# Crystals of space group Imma that contain vanadium: volume per atom, density of states near the Fermi level and lattice parameter c

Below are the volume per atom, density of states near the Fermi level and lattice parameter c of 6 crystals of space group Imma that contain vanadium, each obtained from a PBE calculation in GPAW.

| crystal | volume per atom (Å³) | DOS within 0.2 eV of the Fermi level (states/eV per atom) | c (Å) |
|---|---|---|---|
| ZrVW | 17.603 | 1.2 | 7.4818 |
| NbVMn | 14.270 | 1.0 | 6.8594 |
| TaNbV | 16.905 | 1.0 | 7.3570 |
| ZrVMn | 15.432 | 0.8 | 7.0728 |
| HfVMn | 15.204 | 0.7 | 7.0559 |
| TiVMn | 13.772 | 0.6 | 6.8160 |

Range of the lattice parameter c: from 6.8160 Å for TiVMn to 7.4818 Å for ZrVW. The ranking by the lattice parameter c matches the ranking by the volume per atom for every crystal.